**Calculated values of bulk modulus, shear modulus and density for crystals of space group I-4 that contain phosphorus**

Calculations with SevenNet-0 in SevenNet were made for 6 crystals of space group I-4 that contain phosphorus, and the bulk modulus, shear modulus and density obtained from them are listed below.

```json
[
  {"crystal": "ZnAgPO4", "bulk modulus (GPa)": 50.99, "shear modulus (GPa)": 18, "density (g/cm³)": 4.4},
  {"crystal": "In5As4P", "bulk modulus (GPa)": 44.06, "shear modulus (GPa)": 18, "density (g/cm³)": 5.2},
  {"crystal": "Cd2SiGeP4", "bulk modulus (GPa)": 63.23, "shear modulus (GPa)": 21, "density (g/cm³)": 4.2},
  {"crystal": "Mg2SiSnP4", "bulk modulus (GPa)": 64.47, "shear modulus (GPa)": 25, "density (g/cm³)": 2.8},
  {"crystal": "Al4GaP5", "bulk modulus (GPa)": 82.29, "shear modulus (GPa)": 30, "density (g/cm³)": 2.6},
  {"crystal": "Al5As4P", "bulk modulus (GPa)": 75.37, "shear modulus (GPa)": 37, "density (g/cm³)": 3.4}
]
```

As a tendency, the density decreased across the table as the bulk modulus increased. An exception was found in Al5As4P and Mg2SiSnP4. Although the bulk modulus was higher for Al5As4P (75.37 GPa) than for Mg2SiSnP4 (64.47 GPa), the density of Al5As4P was higher: 3.4 g/cm³ against 2.8 g/cm³. A similar bulk modulus did not mean a similar density. The crystals Cd2SiGeP4 and Mg2SiSnP4 had a bulk modulus of 63.23 GPa and 64.47 GPa, but a density of 4.2 g/cm³ and 2.8 g/cm³.